This table collects calculated formation energy and lattice parameter a for 8 crystals with the half-Heusler structure. The method throughout is PW91, and the program is VASP. The mean atomic mass listed here follows from the formula alone and is not an output of the calculations.

| crystal | formation energy (eV/atom) | a (Å) | mean atomic mass (u) |
|---|---|---|---|
| KLiO | -1.11 | 5.85 | 20.68 |
| KNaO | -1.11 | 6.10 | 26.03 |
| KCuO | -0.20 | 5.87 | 39.55 |
| KAgO | -0.41 | 6.12 | 54.32 |
| TiNiGe | -0.70 | 5.67 | 59.73 |
| TiNiSn | -0.54 | 5.95 | 75.09 |
| ZrPtGe | -1.02 | 6.22 | 119.64 |
| HfPtGe | -0.98 | 6.18 | 148.73 |

For these crystals the mean atomic mass and the formation energy appear unrelated, at least in any way that is clear from the table.